Here are the longitudinal speed of sound, static permittivity and Debye temperature I calculated for 14 crystals that contain chlorine, using PBEsol as implemented in VASP 6.6.1.

```
crystal     structure  longitudinal speed of sound (km/s)  static relative permittivity  elastic Debye temperature (K)
Mg3H2Cl4       I4/mmm                               5.014                           8.9                          339.3
Li3AgCl4        Pm-3m                               4.526                          21.1                          296.0
K2Na3Cl5       I4/mmm                               4.240                           8.4                          268.6
LaYCl6            P-6                               4.218                           9.4                          266.4
Li4ZnCdCl8      F-43m                               4.210                           8.5                          257.3
BaSr2Cl6          P-6                               4.158                          11.6                          245.3
Ca2BrCl3           Pm                               3.826                           7.3                          231.9
Ca2Br3Cl           Pm                               3.358                           7.5                          194.3
Rb3KCl4         Pm-3m                               3.278                           5.7                          184.9
Rb4ICl3         Pm-3m                               2.796                           7.3                          149.9
PbCl2            Pnma                               2.665                          28.9                          149.6
Cs4ICl3         Im-3m                               2.607                          12.3                          148.3
Cs2TeBr5Cl       I4mm                               2.127                           8.6                          121.8
TlCl             Cmcm                               2.099                          22.7                          109.0
```

The static permittivity ranges from 5.7 for Rb3KCl4 up to 28.9 for PbCl2. In this set of crystals, knowing the longitudinal speed of sound tells you little about the static permittivity. For Cs2TeBr5Cl and TlCl the longitudinal speed of sound is nearly the same, 2.127 km/s against 2.099 km/s, whereas the static permittivity differs markedly, 8.6 against 22.7.